## Films that contain rubidium and their calculated band gap, electron affinity and ionisation energy

For 6 films that contain rubidium, the band gap, electron affinity and ionisation energy given below were calculated at the r2SCAN level using GPAW. The geometries were not optimised in these runs but taken from relaxations performed with PBEsol.

| crystal | crystal structure | film | band gap (eV) | electron affinity (eV) | ionisation energy (eV) |
|---|---|---|---|---|---|
| RbKH2(001) | – | 11 Å, Rb at the surface | 2.9 | 0.4 | 3.34 |
| RbH(110) | rock salt | 12.6 Å | 2.8 | 0.5 | 3.31 |
| RbInBr4(010) | P2_1/c | 7.2 Å | 3.2 | 3.6 | 6.83 |
| Rb2CaH4(001) | I4/mmm | 21.9 Å | 3.6 | 0.6 | 4.24 |
| RbBa2PCl2(11-20) | P-6m2 | 8.9 Å | 1.3 | 1.5 | 2.73 |
| RbBr(110) | rock salt | 19.4 Å | 4.5 | 1.2 | 5.75 |

A higher ionisation energy is, for the most part, accompanied by a larger band gap. RbInBr4(010) and Rb2CaH4(001) run against this tendency. The ionisation energy of RbInBr4(010) is higher (6.83 eV against 4.24 eV), yet its band gap is smaller (3.2 eV against 3.6 eV).